# Calculated volume per atom and density of crystals of two elements

I used GPAW 26.7.0 with PBEsol+D3(BJ)+ATM to calculate the volume per atom and density of 11 crystals of two elements. The table collects the results.

```
crystal     structure  volume per atom (Å³)  density (g/cm³)
HfC         rock salt                  12.1             13.1
PtS          P4_2/mmc                  17.9             10.5
PtSe2       CdI2 type                  18.9             10.3
PdTe        NiAs type                  20.3              9.6
Mn3Si           Fm-3m                  10.7              7.5
Al3Cu2          P-3m1                  14.2              4.9
TiB2           P6/mmm                   8.2              4.7
ZnS          wurtzite                  18.8              4.3
Al2Cu    antifluorite                  15.3              4.3
CaC2           I4/mmm                  15.0              2.4
Na2S     antifluorite                  21.9              2.0
```

The density ranges from 2.0 g/cm³ for Na2S to 13.1 g/cm³ for HfC. There is no clear tendency linking the density with the volume per atom among these crystals. I computed each density as the mean atomic mass over the volume per atom, taking the mass in u and the volume in Å³ and multiplying the quotient by 1.6605 to obtain g/cm³.